We calculated the band gap and formation energy for 6 crystals of space group I-4 and collected the results in the table below. The method was PBEsol, and the program was Quantum ESPRESSO. The column with the mean atomic mass was taken from the formulas, not from the calculations.

```
crystal     band gap (eV)  mean atomic mass (u)  formation energy (eV/atom)
AlGaAg2Te4            0.6                   103                       -0.25
Ag2HgGeS4             0.3                    77                       -0.24
VAg4O4                0.0                    61                       -0.95
Zr2HfSiO8             4.2                    43                       -3.38
Al4As2PN              0.8                    38                       -0.61
LiGePO4               3.0                    25                       -1.94
```

Looking down the formation energy column, we found the largest value for Ag2HgGeS4 (-0.24 eV/atom) and the smallest for Zr2HfSiO8 (-3.38 eV/atom). The band gap and the formation energy tended to move in opposite directions. Crystals whose band gap was larger mostly had a formation energy that was lower. The trend did not hold for every pair. AlGaAg2Te4 had the larger band gap (0.6 eV against 0.0 eV), yet its formation energy (-0.25 eV/atom) was higher than that of VAg4O4 (-0.95 eV/atom). The 3 crystals that contain oxygen had a mean formation energy of -2.09 eV/atom. For the other crystals the mean was -0.37 eV/atom.